The density, bulk modulus and formation energy shown below were computed for 11 crystals that contain tungsten using PET-OMat-S in UPET. These results do not establish that each crystal can actually be made. Some of the structures considered exist only on paper.

| crystal | density (g/cm³) | bulk modulus (GPa) | formation energy (eV/atom) |
|---|---|---|---|
| NbW3C4 (Imm2) | 13.26 | 350 | -0.1953 |
| Nb3W4 (Cm) | 14.18 | 238 | -0.0343 |
| WSiC2 (P6_3mc) | 8.36 | 216 | 0.2824 |
| WSi (WC type) | 11.81 | 214 | -0.0590 |
| TaWN (R-3m) | 16.34 | 272 | -0.4298 |
| TaCr2WP4 (Amm2) | 8.90 | 198 | -0.5229 |
| CrGa8W (C2/m) | 8.48 | 104 | 0.0928 |
| Ti2W2Si3Ge (Pm) | 8.40 | 157 | -0.2314 |
| W5MoN6 (P-6m2) | 14.72 | 362 | -0.2455 |
| NbCrW2As2 (P4mm) | 11.57 | 156 | -0.0314 |
| WMoN2 (Pmma) | 12.62 | 351 | -0.3801 |

On the whole, the bulk modulus is higher where the density is higher, although the trend is not strict. Not every pair follows this pattern. Although NbCrW2As2 has a higher density than WSiC2, 11.57 g/cm³ versus 8.36 g/cm³, its bulk modulus of 156 GPa is lower than that of WSiC2, which is 216 GPa.

The comparison of Nb3W4 with WMoN2 gives a further case of this kind. With a density of 14.18 g/cm³, Nb3W4 lies above WMoN2 at 12.62 g/cm³, and still its bulk modulus (238 GPa) is lower than that of WMoN2 (351 GPa). Although the density of WSiC2 (8.36 g/cm³) is close to that of CrGa8W (8.48 g/cm³), the bulk modulus is quite different: 216 GPa for WSiC2 against 104 GPa for CrGa8W. Averaged over the 3 crystals that contain nitrogen, the bulk modulus is 328 GPa, while the remaining crystals average 204 GPa. In terms of bulk modulus, the table spans from CrGa8W, at 104 GPa, up to W5MoN6, at 362 GPa.